Calculated mean nearest-neighbour distance, layer spacing, band gap and energy above the bulk are given for 9 sheets that contain sulfur. The calculations used PBE+D3(BJ) and were run in VASP.

| crystal | form | mean nearest-neighbour distance (Å) | layer spacing (Å) | band gap (eV) | energy above the bulk (J/m²) |
|---|---|---|---|---|---|
| TiS3 | 2 layers | 2.2473 | 8.6269 | 0.274 | 0.473 |
| HfS3 | 3 layers | 2.3331 | 8.8047 | 1.029 | 0.421 |
| VMo2Se2S4 | 2 layers | 2.3950 | 5.9922 | 0.000 | 0.625 |
| Zr2HfTiS8 | 2 layers | 2.4252 | 7.5015 | 0.738 | 0.393 |
| Pt2TeS | 4 layers | 2.4668 | 6.4262 | 0.000 | 0.985 |
| ScAuSeS | 2 layers | 2.4736 | 6.3698 | 0.000 | 0.444 |
| CdSnS2 | 3 layers | 2.5493 | 7.5494 | 0.000 | 0.424 |
| HfTaTe2S2 | 2 layers | 2.5994 | 6.4253 | 0.000 | 0.568 |
| Zr2TeSe2S | 2 layers | 2.6515 | 6.2767 | 0.000 | 0.448 |

A larger band gap mostly goes with a larger layer spacing in this set. The tendency does not hold for Zr2HfTiS8 compared with TiS3. With a larger band gap (0.738 eV, against 0.274 eV for TiS3), Zr2HfTiS8 has a smaller layer spacing, 7.5015 Å against 8.6269 Å. The mean layer spacing is 6.2129 Å over the 3 crystals that contain selenium and 7.5557 Å over all other entries.